Calculated with MS1 in VASP 6.6.1: band gaps of 6 crystals that contain zirconium. The crystal structures were relaxed beforehand with HSE06+D3. Unlike the other columns, the mean atomic mass needs no calculation. The formula fixes it.

| crystal | band gap (eV) | mean atomic mass (u) |
|---|---|---|
| ZrTiS4 (C2/m) | 0.76 | 44.56 |
| ZrHfTi2S8 (P-1) | 0.75 | 51.83 |
| ZrSe3 (P2_1/m) | 0.75 | 82.03 |
| Zr3HfSe12 (Cm) | 0.72 | 87.49 |
| ZrHfSe6 (P-1) | 0.70 | 92.94 |
| ZrHf3Se12 (Cm) | 0.67 | 98.40 |

Crystals with a larger band gap mostly have a lower mean atomic mass.